# Results for crystals that contain hafnium: formation energy, density and mean nearest-neighbour distance

Listed below are 11 crystals that contain hafnium with their formation energy, density and mean nearest-neighbour distance, as obtained from PBEsol calculations in CP2K. No calculation is required for the mean atomic mass, which is fixed by the formula. These calculations give no indication of whether every crystal listed can be made. Some of the crystals exist only on paper.

```
crystal             mean atomic mass (u)  formation energy (eV/atom)  density (g/cm³)  mean nearest-neighbour distance (Å)
HfTe (NiAs type)                   153.0                       −0.61            11.02                                 2.90
Hf8C3N3 (C2/m)                     107.6                       −1.36            13.29                                 2.22
ZrHf2TaN4 (R-3m)                    85.6                       −1.88            12.74                                 2.22
HfSi3Se8 (C2/m)                     74.5                       −0.34             5.72                                 2.48
Hf2TiC2O (I4/mmm)                   74.1                       −1.60            10.90                                 2.16
HfO2 (I4_1/amd)                     70.2                       −3.67             8.57                                 2.04
Hf2GeSn3N8 (Pm)                     64.1                       −0.41             6.66                                 1.99
ZrHfO4 (I-4m2)                      55.6                       −3.58             6.64                                 2.05
Sr2ZrHfO6 (R3m)                     54.1                       −3.42             6.42                                 2.18
HfGeO4 (I4_1/amd)                   52.5                       −2.65             7.53                                 1.82
Sr2HfTiO6 (P4/mmm)                  49.8                       −3.38             6.43                                 2.13
```

The largest mean nearest-neighbour distance in the table is found for HfTe (2.90 Å), the smallest for HfGeO4 (1.82 Å). Crystals with a larger mean nearest-neighbour distance tend to have a higher mean atomic mass as well.

An exception to this tendency is Sr2ZrHfO6: its mean nearest-neighbour distance is larger than that of HfO2 (2.18 Å against 2.04 Å), yet its mean atomic mass is lower (54.1 u against 70.2 u). Hf8C3N3 and Sr2ZrHfO6 have nearly the same mean nearest-neighbour distance (2.22 Å and 2.18 Å), but clearly different values of the mean atomic mass (107.6 u and 54.1 u).